**Band gap, ionisation energy and electron affinity for a set of films with (010) faces**

For 11 films with (010) faces, the table gives band gap, ionisation energy and electron affinity as calculated with PBE in GPAW with local orbitals. Relaxation of the structures was done separately, with PBEsol.

| crystal | crystal structure | film | band gap (eV) | ionisation energy (eV) | electron affinity (eV) |
|---|---|---|---|---|---|
| SnSiO4(010) | Cmmm | 9.7 Å | 1.240 | 6.801 | 5.561 |
| Al3Ga2As2P3(010) | Cm | 5.9 Å | 0.368 | 5.335 | 4.968 |
| OsSbSe(010) | P2_1/c | 12.6 Å | 0.238 | 4.652 | 4.414 |
| Si2GeN4(010) | P2_1/m | 5.9 Å | 1.656 | 5.983 | 4.328 |
| Cu2BrCl(010) | Pmc2_1 | 13.2 Å | 0.968 | 4.631 | 3.663 |
| GaCuSeS(010) | Cc | 3.8 Å | 2.153 | 5.417 | 3.264 |
| Pb3TeSe2(010) | P2_1/m | 4.4 Å | 1.424 | 4.606 | 3.182 |
| Na2Zn2S3(010) | P2_1/c | 10.6 Å | 2.392 | 5.016 | 2.624 |
| Hf2TiO6(010) | – | 8 Å, Ti at the surface | 2.240 | 4.860 | 2.620 |
| Sc2TiSiO7(010) | Cm | 4.3 Å | 3.086 | 5.255 | 2.170 |
| HfO2(010) | – | 8 Å, Hf at the surface | 1.913 | 3.764 | 1.850 |

The largest electron affinity in the table belongs to SnSiO4(010), 5.561 eV, the smallest to HfO2(010), 1.850 eV. In most cases, the crystals with the larger electron affinity have the smaller band gap. One exception is Na2Zn2S3(010). Its electron affinity is larger than that of HfO2(010), 2.624 eV against 1.850 eV, but its band gap is larger, 2.392 eV against 1.913 eV. Likewise, SnSiO4(010) combines a larger electron affinity than OsSbSe(010) (5.561 eV against 4.414 eV) with a larger band gap (1.240 eV against 0.238 eV). Similar electron affinity does not mean similar band gap: OsSbSe(010) and Si2GeN4(010) have 4.414 eV and 4.328 eV, but 0.238 eV and 1.656 eV.